For 14 films that contain silver I calculated the mean nearest-neighbour distance and surface energy with PET-OMAD-S, using UPET, and collected the results below.

<table>
<tr><th>crystal</th><th>crystal structure</th><th>film</th><th>mean nearest-neighbour distance (Å)</th><th>surface energy (J/m²)</th></tr>
<tr><td>LiAgCl2(110)</td><td>P4/mmm</td><td>8.0 Å</td><td>2.58</td><td>0.15</td></tr>
<tr><td>NaAgCl2(110)</td><td>P4/mmm</td><td>8.3 Å</td><td>2.72</td><td>0.17</td></tr>
<tr><td>AgGaS2(110)</td><td>I-42d</td><td>4.1 Å</td><td>2.27</td><td>0.36</td></tr>
<tr><td>AgSbTe2(11-20)</td><td>R-3m</td><td>8.6 Å</td><td>2.81</td><td>0.39</td></tr>
<tr><td>YAgTe2(100)</td><td>P-42_1m</td><td>13.8 Å</td><td>2.83</td><td>0.48</td></tr>
<tr><td>InAg2IN2(100)</td><td>I-4m2</td><td>6.4 Å</td><td>2.28</td><td>0.61</td></tr>
<tr><td>BaAgO2(001)</td><td>Cmcm</td><td>6.6 Å</td><td>2.17</td><td>0.72</td></tr>
<tr><td>InCuAg2(11-20)</td><td>P3m1</td><td>6.0 Å</td><td>2.60</td><td>0.79</td></tr>
<tr><td>Al3Ag(001)</td><td>P2/c</td><td>12.1 Å</td><td>2.81</td><td>0.83</td></tr>
<tr><td>MgAg3(111)</td><td>Cu3Au type</td><td>7.1 Å</td><td>2.86</td><td>0.95</td></tr>
<tr><td>LiAg3(100)</td><td>I4/mmm</td><td>6.0 Å</td><td>2.75</td><td>0.99</td></tr>
<tr><td>AgAu(101)</td><td>P4/mmm</td><td>7.0 Å</td><td>2.85</td><td>1.00</td></tr>
<tr><td>AgP2(001)</td><td>P2_1/c</td><td>7.1 Å</td><td>2.24</td><td>1.08</td></tr>
<tr><td>NiAg3(111)</td><td>Cu3Au type</td><td>9.0 Å</td><td>2.69</td><td>1.16</td></tr>
</table>

I don't see any clear relation between surface energy and mean nearest-neighbour distance in this table. NiAg3(111) has the highest surface energy in the table at 1.16 J/m², and LiAgCl2(110) the lowest at 0.15 J/m².